For 11 point defects in crystals that contain selenium, the gap between filled and empty levels and maximum shift of a host atom were calculated with PBEsol, using the unnamed plane-wave code, and are listed below.

```json
[
  {"crystal": "Ge3SnTe2Se2", "crystal structure": "P1", "defect": "F interstitial, cell of 33 atoms", "gap between filled and empty levels (eV)": 0.00, "max. shift of a host atom (Å)": 1.55},
  {"crystal": "GeSe2", "crystal structure": "Fdd2", "defect": "Ge vacancy (site 1 of 2), cell of 35 atoms", "gap between filled and empty levels (eV)": 1.19, "max. shift of a host atom (Å)": 1.17},
  {"crystal": "Zn3Cd3Te4Se2", "crystal structure": "P3m1", "defect": "Se vacancy (next to 3 Cd and 1 Zn), cell of 35 atoms", "gap between filled and empty levels (eV)": 0.39, "max. shift of a host atom (Å)": 0.79},
  {"crystal": "HgSe", "crystal structure": "I-4m2", "defect": "H interstitial, −0.75% biaxial strain in the (001) plane, cell of 33 atoms", "gap between filled and empty levels (eV)": 0.00, "max. shift of a host atom (Å)": 0.70},
  {"crystal": "BaSc2Se4O12", "crystal structure": "P-1", "defect": "O interstitial, cell of 39 atoms", "gap between filled and empty levels (eV)": 3.66, "max. shift of a host atom (Å)": 0.49},
  {"crystal": "Pt3Se4S2", "crystal structure": "C2/m", "defect": "Pt-on-Se antisite, cell of 27 atoms", "gap between filled and empty levels (eV)": 0.00, "max. shift of a host atom (Å)": 0.46},
  {"crystal": "Ta2PdSe5", "crystal structure": "–", "defect": "Pd vacancy, sheet, cell of 31 atoms", "gap between filled and empty levels (eV)": 0.00, "max. shift of a host atom (Å)": 0.44},
  {"crystal": "MgPbTeSe", "crystal structure": "R3m", "defect": "Te-on-Pb antisite, cell of 28 atoms", "gap between filled and empty levels (eV)": 0.35, "max. shift of a host atom (Å)": 0.43},
  {"crystal": "Na2SeO4", "crystal structure": "Fddd", "defect": "O vacancy, cell of 27 atoms", "gap between filled and empty levels (eV)": 3.07, "max. shift of a host atom (Å)": 0.28},
  {"crystal": "Zn3Hg2Se5", "crystal structure": "Imm2", "defect": "Zn-on-Hg antisite, cell of 30 atoms", "gap between filled and empty levels (eV)": 0.24, "max. shift of a host atom (Å)": 0.19},
  {"crystal": "Pb2SeS", "crystal structure": "P2/m", "defect": "Se vacancy (site 2 of 2), cell of 23 atoms", "gap between filled and empty levels (eV)": 0.00, "max. shift of a host atom (Å)": 0.13}
]
```

The maximum shift of a host atom is largest for the F interstitial in Ge3SnTe2Se2, at 1.55 Å, and smallest for the Se vacancy in Pb2SeS, at 0.13 Å. No consistent trend connects the maximum shift of a host atom with the gap between filled and empty levels here. The 3 crystals that contain tellurium have a mean maximum shift of a host atom of 0.92 Å, the others a mean of 0.48 Å.